**Crystals of space group R3m that contain germanium: band gap and effective electron mass**

I calculated the band gap and effective electron mass of 8 crystals of space group R3m that contain germanium with PBE, using CP2K, and collected the results in the table below. The geometries were relaxed with PBEsol in a separate step before I ran these calculations. The column with the mean atomic mass comes from the formulas, not from the calculations.

```
crystal,mean atomic mass (u),band gap (eV),electron mass (mₑ)
GePb4Te4Se,149.1,0.3,0.116
GePbTeS,109.9,0.4,0.139
Si7Ge3,41.4,0.5,0.261
Hf2NiPtGe2,126.0,0.8,0.807
Hf2CoCuGe2,104.1,0.8,0.481
Ti2Pt2SiGe,97.8,1.0,0.542
Si7GeC8,22.8,1.7,0.454
Si6GeC7,23.2,1.8,0.409
```

The band gap and the mean atomic mass tend to run against each other: where the band gap is larger, the mean atomic mass is mostly lower. Compare Hf2NiPtGe2 with Si7Ge3. With 0.8 eV against 0.5 eV, Hf2NiPtGe2 has a larger band gap, yet its mean atomic mass of 126.0 u is higher than the 41.4 u of Si7Ge3.

The mean band gap comes to 1.2 eV over the 4 crystals that contain silicon, and to 0.6 eV over all others. The band gap ranges from 0.3 eV for GePb4Te4Se up to 1.8 eV for Si6GeC7.